# Crystals of space group P1 that contain nitrogen and their computed lattice parameter a and lattice parameter b

For 14 crystals of space group P1 that contain nitrogen I ran SevenNet-l3i5+D3(BJ) calculations in SevenNet. The table shows the resulting lattice parameter a and lattice parameter b. The mean atomic mass isn't a calculated result. It follows directly from the formula.

\begin{tabular}{lrrr}
\hline
crystal & a (Å) & mean atomic mass (u) & b (Å) \\
\hline
Mg4Si3GeN8 & 5.0368 & 22.9 & 5.3259 \\
HfSi2GeN4O2 & 5.1289 & 39.5 & 5.4966 \\
Mg4SiGe3N8 & 5.1341 & 28.5 & 5.4497 \\
Zn4Si2GeSnN8 & 5.1933 & 38.8 & 5.4451 \\
HfTiSi2N4O2 & 5.2488 & 37.1 & 5.3766 \\
ZrHfSi2N4O2 & 5.3451 & 41.4 & 5.4856 \\
HfSi2PbN4O2 & 5.3866 & 53.0 & 5.4772 \\
TaNbAl2N4O2 & 5.4332 & 41.6 & 5.8488 \\
Si11GeN16 & 5.6551 & 21.6 & 7.7881 \\
ZrSi4GeN8 & 5.7621 & 27.7 & 5.7835 \\
Al4Ga3InN8 & 6.0666 & 34.0 & 6.0751 \\
Al2GaInN4 & 6.1484 & 36.8 & 6.1579 \\
Al4GaIn3N8 & 6.2058 & 39.6 & 6.2705 \\
Ta6NbSbN8O8 & 6.8359 & 64.2 & 7.7785 \\
\hline
\end{tabular}

As a rough trend, the entries with a larger lattice parameter a also have a larger lattice parameter b. It doesn't hold for every pair. For HfTiSi2N4O2 I get a lattice parameter a of 5.2488 Å and a lattice parameter b of 5.3766 Å, for HfSi2GeN4O2 a lattice parameter a of 5.1289 Å and a lattice parameter b of 5.4966 Å, so HfTiSi2N4O2 has the larger lattice parameter a but its lattice parameter b is smaller. Of all the entries, Ta6NbSbN8O8 comes out with the largest lattice parameter a (6.8359 Å), while the smallest lattice parameter a belongs to Mg4Si3GeN8 (5.0368 Å).